Maximum gap near the Fermi level, change in volume per atom and maximum atomic spin moment in phosphorus-doped crystals

I calculated the maximum gap near the Fermi level, change in volume per atom and maximum atomic spin moment of 9 phosphorus-doped crystals with HSE06 in the unnamed plane-wave code, and the table below lists the results.

| crystal | crystal structure | defect | max. gap near the Fermi level (eV) | change in volume (%) | max. spin moment of an atom (μB) |
|---|---|---|---|---|---|
| CaMoO4 | I4_1/a | P-doped, cell of 24 atoms | 1.56 | 7.949 | 0.40 |
| Sr2SnO4 | Cmce | P-doped, cell of 28 atoms | 1.39 | 6.038 | 0.46 |
| In2O3 | R-3c | P-doped, cell of 30 atoms | 0.72 | 5.241 | 0.53 |
| LiTaO3 | R3c | P-doped, cell of 40 atoms | 1.84 | 4.263 | 0.42 |
| Sc2Ge2O7 | C2/m | P-doped, cell of 33 atoms | 2.07 | 3.845 | 0.39 |
| LaGaS2O | Pbcm | P-doped, cell of 40 atoms | 1.79 | 3.712 | 0.34 |
| Sr2Hf3O8 | C2/m | P-doped, cell of 26 atoms | 2.11 | 3.526 | 0.53 |
| NbAlO4 | C2/m | P-doped, cell of 48 atoms | 2.01 | 2.497 | 0.42 |
| In2SeS2 | I4_1md | P-doped, cell of 40 atoms | 1.61 | 1.025 | 0.48 |

The maximum gap near the Fermi level hardly differs between P-doped Sc2Ge2O7 (2.07 eV) and P-doped Sr2Hf3O8 (2.11 eV), while the maximum atomic spin moment does, 0.39 μB against 0.53 μB. As far as I can tell, the maximum gap near the Fermi level and the maximum atomic spin moment vary independently in this table.